We report the surface energy, work function and mean nearest-neighbour distance of 10 films with (100) faces, calculated at the PBEsol level with the unnamed plane-wave code.

| crystal | crystal structure | film | surface energy (J/m²) | work function (eV) | mean nearest-neighbour distance (Å) |
|---|---|---|---|---|---|
| Na3Sn(100) | I4/mmm | 4.8 Å | 0.28 | 2.686 | 3.16 |
| SnSb(100) | I-4m2 | 5.9 Å | 0.32 | 3.903 | 3.06 |
| AlAg8(100) | I4/mmm | 17.1 Å | 1.17 | 4.274 | 2.79 |
| ThFe2Si2(100) | I4/mmm | 8.0 Å | 2.39 | 4.330 | 2.38 |
| SrRu2As2(100) | I4/mmm | 4.2 Å | 1.53 | 4.386 | 2.52 |
| HfSi4C5(100) | I-4 | 3.5 Å | 2.67 | 4.420 | 1.77 |
| MgNb2S4(100) | Pnnm | 14.3 Å | 1.67 | 4.640 | 2.45 |
| Ru2SiGe(100) | P2_1 | 14.3 Å | 2.06 | 4.659 | 2.42 |
| NiPdSi2(100) | Pmn2_1 | 6.8 Å | 1.81 | 4.711 | 2.28 |
| NiPtSiGe(100) | Pmn2_1 | 3.6 Å | 1.40 | 4.853 | 2.36 |

A larger mean nearest-neighbour distance is, for the most part, accompanied by a lower surface energy. One exception is ThFe2Si2(100) relative to NiPdSi2(100). The mean nearest-neighbour distance is 2.38 Å for ThFe2Si2(100) and 2.28 Å for NiPdSi2(100), but the surface energy of ThFe2Si2(100), 2.39 J/m², is higher than the 1.81 J/m² of NiPdSi2(100). A further exception is found for MgNb2S4(100) and NiPtSiGe(100): MgNb2S4(100) has the larger mean nearest-neighbour distance of the two (2.45 Å against 2.36 Å), yet its surface energy (1.67 J/m²) is higher than that of NiPtSiGe(100) (1.40 J/m²).